The following table holds results for 12 crystals of space group R-3m, namely their minimum direct gap and effective electron mass. These were computed with WC in FLEUR. Before these calculations, the structures had been relaxed with a different method, PBE.

| crystal | minimum direct gap (eV) | electron mass (mₑ) |
|---|---|---|
| Cs2Ga2SO3 | 1.800 | 0.22 |
| YAlN2 | 2.064 | 0.32 |
| Y2ScGaN4 | 1.393 | 0.32 |
| Y2ScInN4 | 1.462 | 0.40 |
| ZnSiN2 | 2.656 | 0.43 |
| SrMgS2 | 2.892 | 0.44 |
| ZnGeN2 | 0.879 | 0.46 |
| Ca2PI | 1.879 | 0.47 |
| BaSrF4 | 6.623 | 0.50 |
| BaSrO2 | 2.594 | 0.53 |
| KYF4 | 7.199 | 0.56 |
| LiYF4 | 6.808 | 0.61 |

As a general tendency, the minimum direct gap and the effective electron mass rise together: crystals whose minimum direct gap is larger usually have a larger effective electron mass. ZnGeN2 and YAlN2 are one counterexample. The minimum direct gap of YAlN2 (2.064 eV) is larger than that of ZnGeN2 (0.879 eV), but the effective electron mass of YAlN2 (0.32 mₑ) is smaller than that of ZnGeN2 (0.46 mₑ). Looking at the effective electron mass column, LiYF4 comes out on top with 0.61 mₑ and Cs2Ga2SO3 at the bottom with 0.22 mₑ.